This report covers 11 crystals of three elements. Their elastic constant C33, formation energy and elastic constant C13 were obtained from PET-OMat-S calculations carried out with UPET 0.3.1.

<table>
<tr><th>crystal</th><th>structure</th><th>C33 (GPa)</th><th>formation energy (eV/atom)</th><th>C13 (GPa)</th></tr>
<tr><td>Ag2PdH4</td><td>I4/mmm</td><td>108</td><td>0.1540</td><td>54.35</td></tr>
<tr><td>Hf4GaN3</td><td>P6_3/mmc</td><td>312</td><td>-1.4867</td><td>117.89</td></tr>
<tr><td>In2Ni3Cu</td><td>P-6m2</td><td>252</td><td>0.0094</td><td>53.05</td></tr>
<tr><td>LiRuP</td><td>P-62m</td><td>123</td><td>-0.6198</td><td>104.56</td></tr>
<tr><td>NbAl10W</td><td>P312</td><td>233</td><td>-0.1877</td><td>60.76</td></tr>
<tr><td>Zn2AsI</td><td>P3m1</td><td>90</td><td>-0.1977</td><td>23.78</td></tr>
<tr><td>TaNbRu2</td><td>P4/mmm</td><td>311</td><td>-0.2642</td><td>177.37</td></tr>
<tr><td>Fe3Co2Ni</td><td>P-3m1</td><td>323</td><td>-0.0051</td><td>89.99</td></tr>
<tr><td>LiMgP</td><td>P-62m</td><td>147</td><td>-0.7179</td><td>22.14</td></tr>
<tr><td>NaLiSe2</td><td>P6_3/mmc</td><td>51</td><td>-0.8515</td><td>11.09</td></tr>
<tr><td>In4Cu7Pd</td><td>P-3m1</td><td>161</td><td>-0.0236</td><td>71.36</td></tr>
</table>

TaNbRu2 has the highest elastic constant C13 in the table, at 177.37 GPa, and NaLiSe2 has the lowest elastic constant C13, at 11.09 GPa. Crystals with a higher elastic constant C33 tend to have a higher elastic constant C13 as well, though this is not a strict rule. The tendency does not hold for In2Ni3Cu and LiRuP. The elastic constant C33 of In2Ni3Cu is higher, 252 GPa compared with 123 GPa, but its elastic constant C13, 53.05 GPa, is lower than that of LiRuP, 104.56 GPa. A further exception is Fe3Co2Ni compared with TaNbRu2: Fe3Co2Ni has the higher elastic constant C33 (323 GPa against 311 GPa), yet its elastic constant C13 is lower (89.99 GPa against 177.37 GPa).